We calculate the defect formation energy and gap between filled and empty levels of 12 tellurium vacancies. We use r2SCAN and run the calculations in VASP 6.6.1. The table below shows the results.

| crystal | crystal structure | defect | defect formation energy (eV) | gap between filled and empty levels (eV) |
|---|---|---|---|---|
| TeO2 | P4_12_12 | Te vacancy, cell of 23 atoms | 5.57 | 1.861 |
| ZnCdTe2 | Cm | Te vacancy (site 4 of 4), cell of 31 atoms | 2.81 | 1.716 |
| MgCd4Te2Se3 | Cm | Te vacancy (next to 4 Cd), cell of 29 atoms | 2.67 | 1.611 |
| Zn4Cd2Te3S3 | Cm | Te vacancy (site 1 of 3), cell of 35 atoms | 2.76 | 1.502 |
| Al2TeSe | – | Te vacancy, sheet, cell of 35 atoms | 2.41 | 1.305 |
| Mg3CdTeS3 | P3m1 | Te vacancy, cell of 31 atoms | 3.10 | 1.056 |
| MgHgTe2 | R3m | Te vacancy (next to 1 Hg and 3 Mg), cell of 27 atoms | 2.31 | 0.920 |
| Mg2ZnTe2S | P3m1 | Te vacancy (next to 4 Mg), cell of 23 atoms | 3.65 | 0.739 |
| Ge2PbTe2Se | P3m1 | Te vacancy (6-fold site), cell of 23 atoms | 2.13 | 0.678 |
| Bi3SbTe6 | – | Te vacancy (site 5 of 6), sheet, cell of 19 atoms | 1.55 | 0.485 |
| SnPbTeS | R3m | Te vacancy, cell of 27 atoms | 2.07 | 0.000 |
| Ge4SnTe4S | R3m | Te vacancy (site 4 of 4), cell of 29 atoms | 2.50 | 0.000 |

As a rule, a higher defect formation energy comes with a larger gap between filled and empty levels. The rule is a tendency, not a law. An exception is the Te vacancy in Mg2ZnTe2S against the Te vacancy in MgCd4Te2Se3: the Te vacancy in Mg2ZnTe2S has the higher defect formation energy of the two (3.65 eV against 2.67 eV), yet its gap between filled and empty levels of 0.739 eV is smaller than that of the Te vacancy in MgCd4Te2Se3 (1.611 eV). Group the crystals. Those that contain cadmium (4 of them) average 1.471 eV in gap between filled and empty levels. The remaining ones average 0.748 eV.